Density, mean nearest-neighbour distance and band gap computed for a set of crystals of space group I-4

This table holds the density, mean nearest-neighbour distance and band gap for 13 crystals of space group I-4. None of it is measured: the numbers were computed with r2SCAN, using the unnamed plane-wave code. Keep in mind that the mean atomic mass is fixed by the formula and is not an output of the calculations.

```
crystal,density (g/cm³),mean atomic mass (u),mean nearest-neighbour distance (Å),band gap (eV)
Ni3P,8.08,51.8,2.21,0.00
Sc2TaNbO8,6.24,41.0,1.93,3.88
In2CuAgTe4,5.89,113.9,2.67,0.44
GaInAg2Te4,5.84,113.8,2.70,0.66
ZnIn2Te4,5.57,115.1,2.71,1.36
Al2GaInN4,5.19,36.8,1.93,2.55
ZnSiPbSe4,5.04,88.1,2.41,1.30
SrCaZrTiO6,4.82,36.3,2.09,3.29
MgZnGe2As4,4.70,66.8,2.46,0.78
CsSb4F13,4.59,48.2,2.04,5.22
CdCu2SiS4,4.28,49.5,2.24,1.64
NaCdAgSiS4,3.58,49.9,2.31,1.92
CsP4F13,2.68,28.0,1.73,5.02
```

The largest mean nearest-neighbour distance belongs to ZnIn2Te4, with 2.71 Å, and the smallest mean nearest-neighbour distance to CsP4F13, with 1.73 Å. The mean nearest-neighbour distance and the mean atomic mass mostly rise together here, with a few crystals out of step. Take SrCaZrTiO6 (mean nearest-neighbour distance 2.09 Å, mean atomic mass 36.3 u) and Sc2TaNbO8 (mean nearest-neighbour distance 1.93 Å, mean atomic mass 41.0 u). The first has the larger mean nearest-neighbour distance, but its mean atomic mass is lower, which goes against the trend.